For 13 crystals that contain zinc, the bulk modulus and elastic constant C33 were calculated with PET-OMat-S in UPET, and the results are collected in the following table.

| crystal | bulk modulus (GPa) | C33 (GPa) |
|---|---|---|
| La2ZnAu (P4/mmm) | 51.2 | 57 |
| Mg6Zn2BN (P4/mmm) | 57.7 | 116 |
| LaZn2SnAs (P4/nmm) | 61.4 | 87 |
| ZnNiSn2 (P-3m1) | 74.4 | 138 |
| Zn2CuAuGe2 (R3m) | 85.1 | 122 |
| ZnPtP2 (R3m) | 88.4 | 109 |
| Zn2AuPtGe2 (R3m) | 92.7 | 114 |
| Mg4ZnCdO6 (P-3m1) | 144.1 | 291 |
| Mg3Zn2O5 (R-3m) | 152.5 | 302 |
| HfZnPd6 (P4/mmm) | 155.7 | 183 |
| ZnO (rock salt) | 160.2 | 266 |
| Ti2ZnNiO6 (R3) | 172.4 | 238 |
| ZnAl3Pt12 (P4/mmm) | 206.9 | 268 |

The elastic constant C33 tends to be higher where the bulk modulus is higher. An exception is provided by Zn2AuPtGe2 and ZnNiSn2. The bulk modulus is higher for Zn2AuPtGe2, at 92.7 GPa compared with 74.4 GPa, yet the elastic constant C33 of Zn2AuPtGe2 is lower, at 114 GPa compared with 138 GPa.

A similar exception is presented by Ti2ZnNiO6 relative to Mg4ZnCdO6. The bulk modulus of Ti2ZnNiO6 is higher (172.4 GPa against 144.1 GPa), while its elastic constant C33 is lower, with 238 GPa compared with 291 GPa. Of all entries, the bulk modulus of ZnAl3Pt12 is the highest, with 206.9 GPa. The bulk modulus of La2ZnAu is the lowest, with 51.2 GPa. When the 4 crystals that contain oxygen are taken separately, their bulk moduli average 157.3 GPa. The other crystals average 97.1 GPa.